**Films that contain oxygen and their electron affinity and mean nearest-neighbour distance**

Calculated values of electron affinity and mean nearest-neighbour distance are reported here for 10 films that contain oxygen. They were obtained with Quantum ESPRESSO at the PBEsol level.

```
crystal        crystal structure    film  electron affinity (eV)  mean nearest-neighbour distance (Å)
CO2(001)                P4_12_12   4.2 Å                     3.8                                 1.29
BeO(10-10)              wurtzite  14.0 Å                     1.4                                 1.61
Ti2N2O(010)                   Cc   5.1 Å                     4.2                                 1.86
LiAlO2(11-20)               R-3m   8.4 Å                     2.3                                 1.88
SnO2(101)                 rutile   8.0 Å                     6.5                                 2.03
HfO2(001)               I4_1/amd  13.1 Å                     2.3                                 2.06
CdSnO3(11-20)                R-3   8.2 Å                     5.7                                 2.07
LaYO3(11-20)               P-3m1   3.8 Å                     1.6                                 2.16
K2PdO2(010)                 Immm   7.9 Å                     2.2                                 2.22
Bi2SO2(101)               I4/mmm   3.6 Å                     3.4                                 2.26
```

We find no consistent trend linking the electron affinity to the mean nearest-neighbour distance among the entries listed. SnO2(101) shows the largest electron affinity of all entries, 6.5 eV. At the other end of the range lies BeO(10-10), with 1.4 eV.